**Results for crystals of the CsCl type that contain lead: lattice parameter a, density of states near the Fermi level and density**

Listed below are 10 crystals of the CsCl type that contain lead together with their lattice parameter a, density of states near the Fermi level and density, as calculated with PBEsol using VASP.

| crystal | a (Å) | DOS within 0.2 eV of the Fermi level (states/eV per atom) | density (g/cm³) |
|---|---|---|---|
| IrPb | 3.3486 | 1.3 | 17.7 |
| RhPb | 3.3223 | 1.2 | 14.0 |
| CoPb | 3.2440 | 0.7 | 12.9 |
| PbBi | 3.9228 | 0.6 | 11.4 |
| ZrPb | 3.5854 | 1.4 | 10.8 |
| MnPb | 3.4572 | 1.2 | 10.5 |
| SnPb | 3.8261 | 0.6 | 9.7 |
| InPb | 3.8227 | 0.5 | 9.6 |
| SiPb | 3.5743 | 0.6 | 8.6 |
| NaPb | 3.7832 | 0.4 | 7.1 |

Among these crystals, IrPb has the highest density, at 17.7 g/cm³, and NaPb the lowest, at 7.1 g/cm³. The table shows a tendency for the density to be higher in crystals whose density of states near the Fermi level is higher.

ZrPb and RhPb run against this tendency. ZrPb has the higher density of states near the Fermi level of the two (1.4 states/eV per atom and 1.2 states/eV per atom), while its density is lower (10.8 g/cm³ and 14.0 g/cm³). MnPb and PbBi form a further exception: the higher density of states near the Fermi level belongs to MnPb (1.2 states/eV per atom compared with 0.6 states/eV per atom), yet its density is lower (10.5 g/cm³ compared with 11.4 g/cm³). The density rises steadily along the series CoPb 12.9 g/cm³, RhPb 14.0 g/cm³, IrPb 17.7 g/cm³, in which one element descends its group of the periodic table.